**Density and net spin moment per atom of crystals of space group Pm**

The density and net spin moment per atom reported here for 6 crystals of space group Pm are calculated values. I obtained them with PBE, as implemented in VASP, and list them in the table.

```
crystal        density (g/cm³)  net moment per atom (μB)
Hf3MoSi4                   9.4                       0.1
CoRu3Si4                   7.4                       0.1
NdFe3B4                    7.0                       0.8
LiZnAl4Fe2Ni4              6.1                       0.1
Cd4Fe2Te3Se3               5.4                       0.7
NaLiMn2S4                  2.5                       1.0
```

Of the crystals in the table, Hf3MoSi4 has the highest density, 9.4 g/cm³, and NaLiMn2S4 has the lowest, 2.5 g/cm³. As a rule, though not without exception, a crystal with a larger net spin moment per atom has a lower density here. The trend breaks down for NdFe3B4 relative to LiZnAl4Fe2Ni4. Its net spin moment per atom is larger, at 0.8 μB against 0.1 μB, but its density is higher, at 7.0 g/cm³ against 6.1 g/cm³.